I ran PBEsol+D3 calculations in SIESTA 5.4.2 on 16 crystals that contain gallium, and the table below collects their band gaps. Before these calculations, all structures were relaxed with r2SCAN. The column for mean atomic mass is derived from each formula, not computed.

| crystal | band gap (eV) | mean atomic mass (u) |
|---|---|---|
| Ga5InSb6 (P3m1) | 0.00 | 99 |
| GaIn2As3 (P3m1) | 0.00 | 87 |
| AlGa4P4N (R3m) | 0.18 | 44 |
| GaAlSb2 (P3m1) | 0.32 | 85 |
| GaAgTe2 (I-42d) | 0.33 | 108 |
| GaInCdO4 (R3m) | 0.61 | 52 |
| Ga2InN3 (R3) | 0.88 | 49 |
| GaAlAs2 (P3m1) | 0.95 | 62 |
| Ga3InN4 (Cm) | 1.02 | 48 |
| InGaZnO4 (R3m) | 1.25 | 45 |
| Al2GaAs2P (Cm) | 1.37 | 51 |
| GaAlP2 (P3m1) | 1.43 | 40 |
| AlGa6InN8 (P1) | 1.73 | 42 |
| Ga8GeSnO16 (P-1) | 2.03 | 39 |
| GaAlN2 (P3m1) | 2.52 | 31 |
| GaSiCN (P3m1) | 2.91 | 31 |

I see a steady fall of the band gap in the series GaAlN2 2.52 eV, GaAlP2 1.43 eV, GaAlAs2 0.95 eV, GaAlSb2 0.32 eV, where one element moves down its group. Where the band gap is larger, the mean atomic mass is usually lower. Compare GaAlAs2 with AlGa4P4N: GaAlAs2 has the larger band gap (0.95 eV versus 0.18 eV), but a mean atomic mass (62 u) that is higher than that of AlGa4P4N (44 u).

Whether each crystal here can actually be made is beyond what these calculations show. Some exist only on paper.